Tabulated formation energy, maximum zone-centre phonon frequency without LO shift and minimum optical phonon frequency of crystals that contain molybdenum

Listed below are 10 crystals that contain molybdenum together with their formation energy, maximum zone-centre phonon frequency without LO shift and minimum optical phonon frequency. These values were obtained from PBEsol calculations in the unnamed code.

| crystal | structure | formation energy (eV/atom) | max. phonon at Γ, no LO shift (cm⁻¹) | min. optical phonon at Γ (cm⁻¹) |
|---|---|---|---|---|
| WMo2 | CdI2 type | 0.00 | 240.66 | 178.17 |
| NbMo | P2_1/m | −0.09 | 251.62 | 182.56 |
| Ti2AlMo | P4/mmm | −0.35 | 315.68 | 174.01 |
| VAl2Mo5 | P-4m2 | −0.25 | 368.15 | 161.03 |
| W2MoSi6 | C222 | −0.45 | 421.81 | 155.86 |
| MoN | WC type | −0.51 | 509.18 | 506.75 |
| RuMo3N4 | P-6m2 | −0.25 | 603.87 | −194.37 |
| AlMo4SiN2 | P-6m2 | −0.28 | 614.88 | 22.52 |
| WMoN2 | R3 | −0.50 | 636.53 | 129.28 |
| Sr2MgMoO6 | I4/m | −2.73 | 807.20 | 28.11 |

The minimum optical phonon frequency ranges from −194.37 cm⁻¹ for RuMo3N4 to 506.75 cm⁻¹ for MoN. In general, crystals with a higher minimum optical phonon frequency have a lower maximum zone-centre phonon frequency without LO shift, although the relation is not strict. The tendency is not followed by MoN and Ti2AlMo. Here MoN has the higher minimum optical phonon frequency, 506.75 cm⁻¹ compared with 174.01 cm⁻¹, while its maximum zone-centre phonon frequency without LO shift of 509.18 cm⁻¹ is higher than the value of 315.68 cm⁻¹ for Ti2AlMo.

The table reports phonon frequencies, with imaginary frequencies given as negative values. A negative entry therefore signals that the structure is not stable in its present form.